Below are 6 crystals that contain aluminium with their net spin moment per atom, degree of spin polarisation near the Fermi level and volume per atom. The values come from TM calculations in VASP 6.6.1.

```
crystal            net moment per atom (μB)  degree of spin polarisation (%)  volume per atom (Å³)
MnAlCu2 (Heusler)                     0.880                              1.1                 12.45
MnAlNi2 (Heusler)                     1.072                             39.3                 11.70
AlFe3 (Fm-3m)                         1.505                             50.3                 11.45
MnAl (CsCl type)                      0.950                             82.8                 12.44
MnAlCo2 (Heusler)                     1.002                             86.0                 11.17
NbAlCo2 (Heusler)                     0.500                             99.6                 12.91
```

Where the volume per atom is larger, the net spin moment per atom is mostly smaller. The tendency does not hold for MnAlNi2 and MnAlCo2. Although MnAlNi2 has the larger volume per atom of the two (11.70 Å³, 11.17 Å³), its net spin moment per atom of 1.072 μB is larger than the 1.002 μB of MnAlCo2.